The bulk modulus, minimum optical phonon frequency and mean nearest-neighbour distance given here for 13 crystals that contain magnesium come from MACE-MPA-0 calculations in MACE 0.3.16.

| crystal | bulk modulus (GPa) | min. optical phonon at Γ (cm⁻¹) | mean nearest-neighbour distance (Å) |
|---|---|---|---|
| MgHfB2O6 (R-3) | 132.71 | 151 | 1.535 |
| MgAs2O6 (P4_2/mnm) | 174.72 | 113 | 1.884 |
| Mg2SiGeO6 (C2/m) | 183.30 | 147 | 1.892 |
| MgGeN2 (P-6m2) | 154.80 | 124 | 2.068 |
| MgMnCdO3 (P3m1) | 84.24 | 33 | 2.069 |
| MgSnN2 (P-6m2) | 125.24 | 181 | 2.154 |
| Li2Mg2Pb2O5 (P-3m1) | 101.05 | 26 | 2.236 |
| MgCu2GeSe2S2 (C2) | 61.65 | 67 | 2.350 |
| Mg4TeSe2S (Pm) | 44.02 | 48 | 2.570 |
| MgCdHg8Se10 (P3m1) | 39.74 | 11 | 2.699 |
| Mg5Te4Se (R3m) | 39.07 | 25 | 2.744 |
| Mg2ZnCdTe4 (Pm) | 36.42 | 31 | 2.766 |
| Mg4InSb (R-3m) | 39.28 | 48 | 2.890 |

As a rule, the minimum optical phonon frequency is higher where the bulk modulus is higher. The tendency fails for Li2Mg2Pb2O5 compared with Mg4InSb: bulk modulus 101.05 GPa against 39.28 GPa, yet minimum optical phonon frequency 26 cm⁻¹ against 48 cm⁻¹, so its minimum optical phonon frequency is lower despite its higher bulk modulus. The 3 crystals that contain cadmium have a mean minimum optical phonon frequency of 25 cm⁻¹, the others one of 93 cm⁻¹.